### Net spin moment per atom and Fermi velocity, calculated for crystals of two elements

We calculated net spin moment per atom and Fermi velocity for 8 crystals of two elements with r2SCAN, running VASP 6.6.1. The values follow. The crystal structures were relaxed beforehand with rev-vdW-DF2. The mean atomic masses are fixed by the formulas and were not calculated.

```
crystal  structure  net moment per atom (μB)  mean atomic mass (u)  mean Fermi velocity (×10⁵ m/s)
FeCl2         R-3m                      1.33                  42.2                           1.671
NiCl2     fluorite                      0.67                  43.2                           1.576
CrSe2    CdI2 type                      0.77                  70.0                           4.823
CrBr2    CdI2 type                      1.33                  70.6                           1.329
FeBr2    CdI2 type                      1.33                  71.9                           1.569
FeI2     CdI2 type                      1.33                 103.2                           1.401
FeTe2    CdI2 type                      0.60                 103.7                           2.993
ReTe2    CdI2 type                      0.48                 147.1                           4.761
```

A larger net spin moment per atom tends to go with a lower Fermi velocity, with some exceptions. The tendency fails for CrSe2 and FeTe2: net spin moment per atom 0.77 μB against 0.60 μB, Fermi velocity 4.823 ×10⁵ m/s against 2.993 ×10⁵ m/s. The crystal with the larger net spin moment per atom, CrSe2, has the higher Fermi velocity. At the ends of the Fermi velocity range stand CrBr2, with 1.329 ×10⁵ m/s, and CrSe2, with 4.823 ×10⁵ m/s.